# Crystals that contain sulfur and their minimum optical phonon frequency, maximum zone-centre phonon frequency without LO shift and volume per atom

Here we collect the minimum optical phonon frequency, maximum zone-centre phonon frequency without LO shift and volume per atom of 16 crystals that contain sulfur. The values come from calculations with PET-OMAD-S, run in UPET. The column for mean atomic mass does not come from the calculations. It is taken from the formula.

| crystal | structure | min. optical phonon at Γ (cm⁻¹) | max. phonon at Γ, no LO shift (cm⁻¹) | mean atomic mass (u) | volume per atom (Å³) |
|---|---|---|---|---|---|
| VGaS2 | R-3m | -38.81 | 456.12 | 46 | 17.0 |
| OsS2 | Pa-3 | 134.57 | 451.27 | 85 | 14.6 |
| AlGaAg2S4 | I-4 | 34.51 | 420.35 | 55 | 20.8 |
| CuGePS | R3m | 65.74 | 396.94 | 50 | 18.4 |
| Ga2S3 | Cc | 69.85 | 393.05 | 47 | 21.3 |
| Mg6Cd2SeS7 | Cm | 40.87 | 373.25 | 42 | 23.5 |
| MgHg2S3 | Pmn2_1 | 20.33 | 340.93 | 87 | 24.3 |
| Mg2Zn2Te3S | Cm | 39.20 | 340.07 | 74 | 27.8 |
| MgHg2SeS2 | I-4m2 | 20.66 | 339.67 | 95 | 25.4 |
| Zn5Te2Se2S | R3m | 33.31 | 306.37 | 77 | 23.9 |
| InAuS2 | I-42d | -42.02 | 296.03 | 94 | 23.7 |
| Cd3HgS4 | P-4m2 | 29.73 | 281.67 | 83 | 24.9 |
| Hg4PbSe2S3 | I4mm | 19.23 | 274.71 | 126 | 22.5 |
| CdPb2SeS2 | P3m1 | 46.72 | 227.08 | 112 | 24.5 |
| Hg3TeSeS | Imm2 | 11.32 | 218.09 | 140 | 29.5 |
| SnPbTeS | Pmm2 | -119.58 | 143.06 | 121 | 29.2 |

The volume per atom ranges from 14.6 Å³ for OsS2 to 29.5 Å³ for Hg3TeSeS. The volume per atom and the maximum zone-centre phonon frequency without LO shift tend to move in opposite directions. A larger volume per atom usually goes with a lower maximum zone-centre phonon frequency without LO shift.

Mg2Zn2Te3S and Hg4PbSe2S3 break the pattern. The volume per atom is 27.8 Å³ for Mg2Zn2Te3S and 22.5 Å³ for Hg4PbSe2S3. The maximum zone-centre phonon frequency without LO shift is 340.07 cm⁻¹ for Mg2Zn2Te3S and 274.71 cm⁻¹ for Hg4PbSe2S3, so that of Mg2Zn2Te3S is higher. A mean volume per atom of 27.6 Å³ holds for the 4 crystals that contain tellurium. The other crystals have a mean volume per atom of 21.7 Å³.

In the table, a negative frequency stands for an imaginary one. An imaginary frequency means the structure is not stable in this form. Whether every crystal here can be made is not shown by these calculations. Some have only been described on paper.